This record gives calculated elastic constant C13, lattice parameter a and density for 7 crystals of space group P3m1 that contain sulfur. The calculations were run in SIESTA with optB88-vdW. No calculation was needed for the mean atomic mass, which followed from the formula.

| crystal | C13 (GPa) | a (Å) | mean atomic mass (u) | density (g/cm³) |
|---|---|---|---|---|
| ZrSeS | 11.0 | 3.7449 | 67.42 | 4.58 |
| Ga3InSe2S2 | 12.5 | 3.8233 | 68.26 | 4.44 |
| ZnBeS2 | 37.7 | 3.6402 | 34.63 | 3.31 |
| CdHgS2 | 41.2 | 4.2293 | 94.28 | 5.84 |
| HfSeS | 11.5 | 3.7080 | 96.51 | 6.69 |
| Cd3HgSeS3 | 42.8 | 4.2522 | 89.12 | 5.45 |
| Zn6Te2Se3S | 40.0 | 4.1136 | 76.37 | 5.16 |

The upper end of the elastic constant C13 range was 42.8 GPa, for Cd3HgSeS3. The lower end was 11.0 GPa, for ZrSeS. As a rule, where the elastic constant C13 was higher, the lattice parameter a was larger too. ZnBeS2 and ZrSeS went against this trend. ZnBeS2 had the higher elastic constant C13 of the two (37.7 GPa against 11.0 GPa), yet its lattice parameter a was smaller: 3.6402 Å against 3.7449 Å. It was not determined here whether each crystal could actually be produced. Some existed only as calculated structures.